Computed electronic permittivity, formation energy, mean nearest-neighbour distance and static permittivity of crystals that contain tellurium

Below are 8 crystals that contain tellurium. Their electronic permittivity, formation energy, mean nearest-neighbour distance and static permittivity come from r2SCAN+D4 calculations carried out in the unnamed code.

| crystal | electronic relative permittivity | formation energy (eV/atom) | mean nearest-neighbour distance (Å) | static relative permittivity |
|---|---|---|---|---|
| TeH3C4 (P2_1/c) | 3.867 | 0.18 | 1.2415 | 4.17 |
| Al2TeS2 (I4_1md) | 5.167 | -1.07 | 2.3314 | 7.42 |
| AlGaTeS2 (Cc) | 5.602 | -0.90 | 2.3340 | 8.03 |
| AlAgSiTe2Se2 (C2) | 7.351 | -0.44 | 2.4369 | 9.46 |
| AlAgSiTe4 (I-4) | 8.581 | -0.28 | 2.5832 | 10.34 |
| Zn2AlCuTe4 (I-42m) | 8.208 | -0.48 | 2.5956 | 10.28 |
| ZnCdTe2 (Pmc2_1) | 7.496 | -0.53 | 2.6853 | 10.22 |
| AlGaTe5 (I-4) | 11.756 | -0.34 | 2.6996 | 20.45 |

Of all entries, AlGaTe5 has the largest mean nearest-neighbour distance (2.6996 Å) and TeH3C4 has the smallest (1.2415 Å). A higher electronic permittivity tends to go with a larger mean nearest-neighbour distance in this table. The tendency does not hold for AlAgSiTe4 and ZnCdTe2. Although AlAgSiTe4 has the higher electronic permittivity, 8.581 compared with 7.496, its mean nearest-neighbour distance of 2.5832 Å is smaller than the 2.6853 Å of ZnCdTe2.